Using CP2K 2026.2 with PBE, I calculated the surface energy, density of states near the Fermi level and work function of 14 films with (100) faces, and these are the values.

```
crystal         crystal structure    film  surface energy (J/m²)  DOS within 0.2 eV of the Fermi level (states/eV per atom)  work function (eV)
TaWO4(100)                   Cmmm   3.5 Å                  1.136                                                      0.634               6.003
TaNbAsP(100)                 Imm2  11.8 Å                  2.366                                                      0.456               4.786
PtGe(100)                    Pnma  11.6 Å                  1.339                                                      0.344               4.590
VWN2(100)                    Imm2   8.5 Å                  2.568                                                      0.432               4.486
MoSiGe(100)                  Cmmm   9.3 Å                  1.854                                                      0.560               4.372
NbW2(100)                  I4/mmm   6.4 Å                  3.450                                                      0.922               4.212
PtBi2(100)                 I4/mmm   5.1 Å                  0.648                                                      0.399               4.113
TiAl2Ni(100)               I4/mmm   4.3 Å                  1.388                                                      1.117               4.103
LaPdRuSn2(100)              I-4m2   4.5 Å                  0.831                                                      0.601               4.013
HfTiSi2(100)               Pmn2_1   5.5 Å                  1.901                                                      0.491               3.965
TiSi(100)                    Cmmm   5.5 Å                  1.652                                                      0.930               3.889
CaCu2Si2(100)              I4/mmm   4.1 Å                  1.151                                                      0.553               3.878
TiAl2Cu(100)                 Imm2   6.8 Å                  1.464                                                      0.967               3.818
ZrGe(100)                    Pnma  14.2 Å                  1.991                                                      0.506               2.749
```

At the top of the range in surface energy is NbW2(100) with 3.450 J/m², at the bottom PtBi2(100) with 0.648 J/m². In this table I see no clear relation between the work function and the surface energy. The mean surface energy is 2.385 J/m² for the 3 crystals that contain tungsten and 1.508 J/m² for the remaining ones.